The numbers below are calculated, not measured: density of states near the Fermi level and volume per atom for 9 crystals of two elements, obtained with HISS+SOC in the unnamed code. The mean atomic mass is listed for reference. It is fixed by the composition, not computed.

| crystal | DOS within 0.2 eV of the Fermi level (states/eV per atom) | mean atomic mass (u) | volume per atom (Å³) |
|---|---|---|---|
| AlRu (CsCl type) | 0.56 | 64.03 | 13.01 |
| VMo7 (P4/mmm) | 0.48 | 90.32 | 15.03 |
| TiMo7 (P4/mmm) | 0.36 | 89.94 | 15.31 |
| TaAl3 (I4/mmm) | 0.10 | 65.47 | 15.53 |
| Ta3Rh (Pm-3n) | 0.25 | 161.44 | 16.78 |
| Ta3Ir (Pm-3n) | 0.19 | 183.77 | 16.80 |
| Ta3Pt (Pm-3n) | 0.75 | 184.48 | 17.08 |
| AuSn (NiAs type) | 0.29 | 157.84 | 22.52 |
| AuBi (NiAs type) | 0.32 | 202.97 | 25.51 |

The volume per atom ranges from 13.01 Å³ for AlRu up to 25.51 Å³ for AuBi. On the whole, mean atomic mass and volume per atom rise together here. Where the mean atomic mass is higher, the volume per atom is usually larger as well. For VMo7 and TaAl3, the mean atomic mass is 90.32 u and 65.47 u, and the volume per atom is 15.03 Å³ and 15.53 Å³. Here the crystal with the higher mean atomic mass has the smaller volume per atom, against the tendency. A further case is Ta3Ir against AuSn. With 183.77 u against 157.84 u, Ta3Ir has the higher mean atomic mass, but its volume per atom is smaller: 16.80 Å³ against 22.52 Å³.